**Elastic constant C44 and minimum direct gap across crystals that contain gold**

The table lists the elastic constant C44 and minimum direct gap of 7 crystals that contain gold, calculated with LDA in GPAW.

```
crystal     structure  C44 (GPa)  minimum direct gap (eV)
KAuCl4         I4/mcm        0.7                    1.369
Au4BrN          P-43m        0.9                    1.022
Au3N        ReO3 type       10.5                    0.868
AlAuO2           R-3m       35.0                    1.812
ZrAlAu   half-Heusler       68.8                    0.460
TiAlAu   half-Heusler       76.9                    0.766
HfAlAu   half-Heusler       77.6                    0.661
```

The highest elastic constant C44 in the table belongs to HfAlAu (77.6 GPa). The lowest belongs to KAuCl4 (0.7 GPa). Crystals with a higher elastic constant C44 tend to have a smaller minimum direct gap. AlAuO2 and Au4BrN run against this tendency. The elastic constant C44 of AlAuO2 is higher (35.0 GPa against 0.9 GPa), yet its minimum direct gap is larger (1.812 eV against 1.022 eV). The 4 crystals that contain aluminium have a mean elastic constant C44 of 64.6 GPa, compared with 4.0 GPa for the rest.